**Calculated values of mean nearest-neighbour distance, electron affinity and ionisation energy for films with (100) faces**

The table lists the mean nearest-neighbour distance, electron affinity and ionisation energy of 8 films with (100) faces, calculated with r2SCAN in VASP.

\begin{tabular}{lrrrrr}
\hline
crystal & crystal structure & film & mean nearest-neighbour distance (Å) & electron affinity (eV) & ionisation energy (eV) \\
\hline
SiC(100) & C2/m & 14.9 Å & 1.733 & 3.50 & 4.28 \\
ZnSiN2(100) & Pna2\_1 & 7.9 Å & 1.743 & 3.25 & 5.69 \\
TiO2(100) & rutile & 4.6 Å & 1.822 & 4.69 & 8.33 \\
NaNiO2(100) & C2/m & 7.5 Å & 1.970 & 5.56 & 5.79 \\
Al2GaSb2As(100) & Imm2 & 4.3 Å & 2.479 & 3.64 & 5.45 \\
SrBrF(100) & P4/nmm & 4.2 Å & 2.648 & 1.90 & 7.38 \\
ZnCdHgTe3(100) & Imm2 & 4.5 Å & 2.676 & 3.51 & 5.37 \\
CsAuBr3(100) & I4/mmm & 15.3 Å & 2.741 & 5.25 & 6.41 \\
\hline
\end{tabular}

- The mean nearest-neighbour distance and the electron affinity show no clear relation in this set.
- The mean nearest-neighbour distance is largest for CsAuBr3(100) (2.741 Å) and smallest for SiC(100) (1.733 Å).
- SrBrF(100) and ZnCdHgTe3(100) are close in mean nearest-neighbour distance (2.648 Å versus 2.676 Å) but differ clearly in electron affinity (1.90 eV versus 3.51 eV).